Table of maximum gap near the Fermi level and maximum shift of a host atom for point defects in crystals that contain sulfur

Below are 16 point defects in crystals that contain sulfur with their maximum gap near the Fermi level and maximum shift of a host atom. All values are calculated, with PBEsol in GPAW 26.7.0.

| crystal | crystal structure | defect | max. gap near the Fermi level (eV) | max. shift of a host atom (Å) |
|---|---|---|---|---|
| Pb2SeS | R-3m | S interstitial, cell of 29 atoms | 0.2 | 1.006 |
| GaCuTeS | R3m | Cu-on-Ga antisite, cell of 28 atoms | 0.4 | 0.112 |
| HfTeS | – | Te vacancy, sheet, cell of 35 atoms | 0.5 | 0.356 |
| Ga8Se7S | – | Ga-on-Se antisite (site 3 of 3), sheet, cell of 32 atoms | 0.5 | 0.272 |
| Zn4TeSeS2 | P3m1 | Te vacancy (site 1 of 2), cell of 47 atoms | 0.5 | 0.679 |
| Ge4TeSeS2 | – | Ge-on-Se antisite, sheet, cell of 32 atoms | 0.5 | 0.216 |
| In2SeS | – | S vacancy, sheet, cell of 35 atoms | 1.0 | 0.286 |
| ZnCdSeS | R3m | Cd-on-Zn antisite, cell of 28 atoms | 1.1 | 0.154 |
| Zn4TeSe2S | Pm | S interstitial, cell of 33 atoms | 1.1 | 1.009 |
| CdS | wurtzite | Cd vacancy, cell of 35 atoms | 1.2 | 0.126 |
| Li3NbTe2S2 | Cmm2 | S-on-Te antisite, cell of 32 atoms | 1.2 | 0.350 |
| ZnS | P4_2/mnm | H interstitial, cell of 33 atoms | 1.3 | 0.732 |
| Zr2HfS6 | – | S vacancy (next to 1 Hf and 2 Zr), sheet, cell of 26 atoms | 1.3 | 0.327 |
| MgZn2S3 | P3m1 | S vacancy (next to 4 Zn), cell of 23 atoms | 1.5 | 0.619 |
| CaS | rock salt | S vacancy, cell of 31 atoms | 2.1 | 0.006 |
| Li2S | I4/mmm | S interstitial, −1% biaxial strain in the (001) plane, cell of 49 atoms | 2.5 | 1.031 |

No crystal here has a maximum gap near the Fermi level above that of the S interstitial in Li2S (2.5 eV) or below that of the S interstitial in Pb2SeS (0.2 eV). The maximum gap near the Fermi level and the maximum shift of a host atom do not appear to be related in any clear way here. For the crystals that contain selenium, 7 in all, the maximum gap near the Fermi level averages 0.7 eV, while the others average 1.3 eV.